Calculated effective hole mass and band gap across crystals that contain zinc

The table below lists effective hole mass and band gap for 12 crystals that contain zinc, all calculated with r2SCAN in GPAW.

```
crystal,structure,hole mass (mₑ),band gap (eV)
Mg7ZnO8,P2/m,2.4,4.7
RbZn2BCl2O3,R32,2.0,4.4
Zn2GeSnO6,C2/m,1.4,2.1
Zn2SiO4,Pbam,1.2,3.1
ZrZnN2,P3m1,0.5,2.5
Zn3CdO4,Amm2,0.4,0.7
Zn3CdSeS3,Amm2,0.4,1.6
Zn2Cd9HgS12,Cm,0.4,1.5
Sr2ZnAs2,I4/mmm,0.4,0.7
Zn4TeSe3,P-43m,0.3,1.6
Zn2TeSe,Pm,0.3,1.5
Zn5Te4Se,Cm,0.3,1.6
```

On the whole, the effective hole mass follows the band gap: a crystal with a larger band gap usually has a larger effective hole mass. The tendency does not hold for Zn4TeSe3 compared with Zn3CdO4. Although the band gap of Zn4TeSe3 is larger, at 1.6 eV against 0.7 eV, its effective hole mass of 0.3 mₑ is smaller than the 0.4 mₑ of Zn3CdO4. The same thing happens with Zn5Te4Se and Sr2ZnAs2. Here Zn5Te4Se has the larger band gap, 1.6 eV against 0.7 eV, yet its effective hole mass is smaller: 0.3 mₑ for Zn5Te4Se and 0.4 mₑ for Sr2ZnAs2. Taking the 5 crystals that contain oxygen on their own gives a mean band gap of 3.0 eV, against 1.6 eV for the others.